The table below lists the lattice parameter a and formation energy of 9 crystals of space group P-6m2 that contain sulfur, all calculated with SevenNet-l3i5+D3(BJ) in SevenNet.

| crystal | a (Å) | formation energy (eV/atom) |
|---|---|---|
| WSnS4 | 3.3661 | −0.5333 |
| In2SeS | 3.9705 | −0.5436 |
| GaInSeS | 3.8308 | −0.5849 |
| Ga2SeS | 3.6824 | −0.6345 |
| GaInS2 | 3.7451 | −0.6423 |
| W2Se3S | 3.2528 | −0.6664 |
| Al2SeS | 3.6409 | −0.7843 |
| WMoSe2S2 | 3.2212 | −0.7860 |
| WMoS4 | 3.1559 | −0.9883 |

Of all the entries, WMoS4 has the smallest lattice parameter a (3.1559 Å), while In2SeS has the largest (3.9705 Å). On the whole, formation energy and lattice parameter a rise together here. Where the formation energy is higher, the lattice parameter a is usually larger as well. For WSnS4 and GaInS2, the formation energy is −0.5333 eV/atom and −0.6423 eV/atom, and the lattice parameter a is 3.3661 Å and 3.7451 Å. Here the crystal with the higher formation energy has the smaller lattice parameter a, against the tendency. Take Al2SeS 3.6409 Å, Ga2SeS 3.6824 Å, In2SeS 3.9705 Å. Only one element changes, moving down the periodic table, and the lattice parameter a goes up at each step. Splitting the table helps here: 4 crystals contain tungsten, with a mean lattice parameter a of 3.2490 Å, while the others average 3.7739 Å.